In SIESTA 5.4.2, we ran WC calculations on 7 crystals of space group P-3m1. The table holds the resulting density, formation energy and volume per atom. The mean atomic mass follows from the formula of each crystal, so it is not a calculated result.

```
crystal,density (g/cm³),formation energy (eV/atom),volume per atom (Å³),mean atomic mass (u)
Au2SnPbO4,9.53,-0.6550,17.08,98.0
RhRu5,12.45,-0.0009,13.52,101.4
CoRu5,11.97,0.0582,13.04,94.0
Mn4Sn2CN,8.04,-0.1126,12.47,60.4
YSc2N3,4.98,-2.2184,12.26,36.8
AlFe2Co3,7.76,-0.2642,11.25,52.6
Ta2NbC3,12.29,-0.7173,11.05,81.8
```

The volume per atom ranges from 11.05 Å³ for Ta2NbC3 to 17.08 Å³ for Au2SnPbO4. If you compare the mean atomic mass and the volume per atom column, you will see that a higher mean atomic mass mostly goes with a larger volume per atom. Ta2NbC3 and YSc2N3 go against this tendency. The mean atomic mass is 81.8 u for Ta2NbC3 and 36.8 u for YSc2N3, so it is higher for Ta2NbC3, but the volume per atom of Ta2NbC3 is smaller: 11.05 Å³ compared with 12.26 Å³.